Comparing Drude plasma energy and maximum zone-centre phonon frequency without LO shift among crystals of space group P-3m1

In this example we consider 13 crystals of space group P-3m1. For each of them the Drude plasma energy and maximum zone-centre phonon frequency without LO shift were calculated at the PBEsol level using GPAW 26.7.0, and the results are collected in the following table.

| crystal | Drude plasma energy (eV) | max. phonon at Γ, no LO shift (cm⁻¹) |
|---|---|---|
| TaW2 | 7.361 | 194 |
| W2Mo | 7.956 | 232 |
| PtRh | 7.042 | 232 |
| TaMo2 | 7.667 | 233 |
| NbMo2 | 8.148 | 240 |
| LaAl2Ge2 | 4.385 | 295 |
| AlCu2Ag | 7.346 | 321 |
| AlCu2Pt | 6.494 | 330 |
| Al2Cu | 7.562 | 347 |
| TaNbN2 | 4.611 | 562 |
| Hf2TaC3 | 5.162 | 663 |
| HfTa2C3 | 6.188 | 665 |
| CrMoC2 | 4.198 | 735 |

The maximum zone-centre phonon frequency without LO shift ranges from 194 cm⁻¹ for TaW2 to 735 cm⁻¹ for CrMoC2. The table suggests an inverse connection between Drude plasma energy and maximum zone-centre phonon frequency without LO shift. Crystals with a higher Drude plasma energy usually show a lower maximum zone-centre phonon frequency without LO shift. Not every crystal fits this picture. For NbMo2 the Drude plasma energy is 8.148 eV, which is higher than the 7.361 eV of TaW2, but for TaW2 the maximum zone-centre phonon frequency without LO shift is 194 cm⁻¹, and that of NbMo2, 240 cm⁻¹, is higher. Averaged over the 3 crystals that contain carbon, the maximum zone-centre phonon frequency without LO shift comes to 688 cm⁻¹, compared with 299 cm⁻¹ for the others.